Below are the lattice parameter a and density of 8 crystals of space group R3m that contain tellurium. These were computed, not measured. We used PBEsol+D3(BJ) as run in SIESTA 5.4.2. We did not calculate the mean atomic mass. We read it off the chemical formula.

| crystal | mean atomic mass (u) | a (Å) | density (g/cm³) |
|---|---|---|---|
| MgTe | 76.0 | 4.516 | 3.9 |
| Mg3BeHg3Te7 | 112.6 | 4.459 | 5.9 |
| BiSbTe3 | 142.7 | 4.310 | 7.5 |
| InTe | 121.2 | 4.265 | 6.0 |
| BiSbTe2Se | 133.0 | 4.220 | 7.4 |
| GaInTe2 | 109.9 | 4.148 | 5.9 |
| Sb2TeSe2 | 105.8 | 4.089 | 6.5 |
| Ga2TeSe | 86.5 | 3.907 | 5.5 |

No clear pattern connected lattice parameter a with mean atomic mass among these crystals. The largest lattice parameter a belonged to MgTe. It came to 4.516 Å. The smallest belonged to Ga2TeSe, at 3.907 Å. Among the crystals that contain selenium, 3 in all, the lattice parameter a averaged 4.072 Å. The remaining crystals averaged 4.340 Å.